Each row of the table is one of 8 point defects in crystals that contain iron, and the columns give the maximum atomic spin moment and density of states near the Fermi level. These values were obtained by calculation with r2SCAN+rVV10 in the unnamed code. The geometry of each crystal comes from an earlier relaxation with PBE, a separate method.

```
crystal      crystal structure                                                             defect  max. spin moment of an atom (μB)  DOS within 0.4 eV of the Fermi level (states/eV per atom)
BiFeO3                     R3c                                         Ni-doped, cell of 30 atoms                             3.829                                                       0.13
Ba2NbFeO6                 Amm2                         O vacancy (next to 1 Nb), cell of 29 atoms                             3.587                                                       0.18
Ba4FeNiO8                   Pc                          O vacancy (site 8 of 8), cell of 27 atoms                             2.833                                                       0.19
Fe3CoNi3Pt5               P2/m  Pt-on-Ni antisite (next to 1 Co, 4 Fe and 7 Pt), cell of 24 atoms                             3.463                                                       0.54
Fe2CoNi3Pt2               C2/m                                                             25% Zn                             3.301                                                       0.58
Fe2Co3Ni3                 Pmmm                                                           16.7% Mn                             3.434                                                       0.68
Fe3Mo3N                  Fd-3m                                  Mo interstitial, cell of 29 atoms                             2.451                                                       0.73
Fe2Ni2CuAu                  Pm                                       Au vacancy, cell of 35 atoms                             3.080                                                       0.80
```

Scanning the density of states near the Fermi level column, you will find the largest value for the Au vacancy in Fe2Ni2CuAu, at 0.80 states/eV per atom, and the smallest for Ni-doped BiFeO3, at 0.13 states/eV per atom. There is a tendency here, though not a strict law. A higher density of states near the Fermi level generally goes with a smaller maximum atomic spin moment. The trend breaks for Fe2Co3Ni3 with 16.7% Mn and the O vacancy in Ba4FeNiO8: Fe2Co3Ni3 with 16.7% Mn has a higher density of states near the Fermi level (0.68 states/eV per atom, against 0.19 states/eV per atom for the O vacancy in Ba4FeNiO8), but the maximum atomic spin moment of Fe2Co3Ni3 with 16.7% Mn is larger, at 3.434 μB against 2.833 μB. Averaged over the 3 crystals that contain oxygen, the density of states near the Fermi level is 0.17 states/eV per atom, compared with 0.67 states/eV per atom for the remaining crystals.